## The mean nearest-neighbour distance and density of crystals of space group Cm

The table lists 8 crystals of space group Cm with their mean nearest-neighbour distance and density. All values were calculated with MACE-MPA-0 in MACE.

```
crystal	mean nearest-neighbour distance (Å)	density (g/cm³)
HfTi2WO8	1.918	6.0
MgCoGe2N4	1.878	4.6
In3Cu5O4	1.950	6.1
GeSnSb2Te5	2.912	5.9
La4Te3SO4	2.475	6.4
Ge2BiSbTe2Se3	2.698	5.9
TaWN2	2.018	13.6
CdSnO2	2.156	5.7
```

The density ranges from 4.6 g/cm³ for MgCoGe2N4 to 13.6 g/cm³ for TaWN2. Across these crystals, the mean nearest-neighbour distance says little about the density.